Calculated distance to the site's neighbours and change in volume per atom of point defects in crystals that contain copper

The table below lists the distance to the site's neighbours and change in volume per atom of 10 point defects in crystals that contain copper, all calculated with SevenNet-l3i5 in SevenNet.

| crystal | crystal structure | defect | mean distance to neighbours (Å) | change in volume (%) |
|---|---|---|---|---|
| Cu2ZnSnSe4 | I-4 | Te-doped, cell of 32 atoms | 2.8972 | 2.9 |
| Ti2CuS4 | spinel | 12.5% As | 2.4620 | 2.2 |
| ScAlCu2O4 | P2/m | 12.5% Cd | 2.0586 | 1.5 |
| CuBS2 | I-42d | Zn-doped, cell of 40 atoms | 2.3354 | 0.6 |
| Zr2CuSb3 | P-4m2 | Sn-doped, cell of 24 atoms | 2.8838 | 0.3 |
| CoCu2 | I4/mmm | 10% Fe | 2.5564 | 0.3 |
| LaCuO2 | R-3m | Mg-doped, cell of 32 atoms | 1.8639 | 0.2 |
| Cu2HgSiTe4 | I-42m | Sb-doped, cell of 32 atoms | 2.6157 | -0.1 |
| AlCu3 | P2_1/m | 25% Zn | 2.6380 | -0.3 |
| Al3Cu2 | P-3m1 | Ni-doped, cell of 30 atoms | 2.5906 | -0.8 |

The distance to the site's neighbours and the change in volume per atom do not appear to be related in any obvious way here. Te-doped Cu2ZnSnSe4 (distance to the site's neighbours 2.8972 Å) and Sn-doped Zr2CuSb3 (distance to the site's neighbours 2.8838 Å) are nearly identical in distance to the site's neighbours but not in change in volume per atom, which is 2.9 % and 0.3 % respectively.